Crystals of space group P-43m that contain phosphorus: formation energy and band gap

The table lists the formation energy and band gap of 9 crystals of space group P-43m that contain phosphorus, calculated with PBE in VASP. Unlike the other columns, the mean atomic mass is not a result of the calculations but of the formula.

```
crystal     formation energy (eV/atom)  band gap (eV)  mean atomic mass (u)
Ga4Sb3P                        −0.1787            0.0                 84.39
Cu4Sn4AsP3                      0.2840            0.0                 74.74
In4PN3                          0.1366            0.0                 66.53
Zn3Cd3P4                        0.0799            0.0                 65.73
Ga3InP4                        −0.3547            1.0                 55.99
Ga4PN3                         −0.2532            0.0                 43.99
Y2Mg3P4                        −0.7878            1.4                 41.62
Mg3Cu3P4                       −0.2072            0.0                 38.74
Li4Zn4AsP3                     −0.5523            1.1                 38.09
```

Cu4Sn4AsP3 has the highest formation energy in the table, 0.2840 eV/atom, and Y2Mg3P4 the lowest, −0.7878 eV/atom. Crystals with a higher formation energy mostly have a smaller band gap.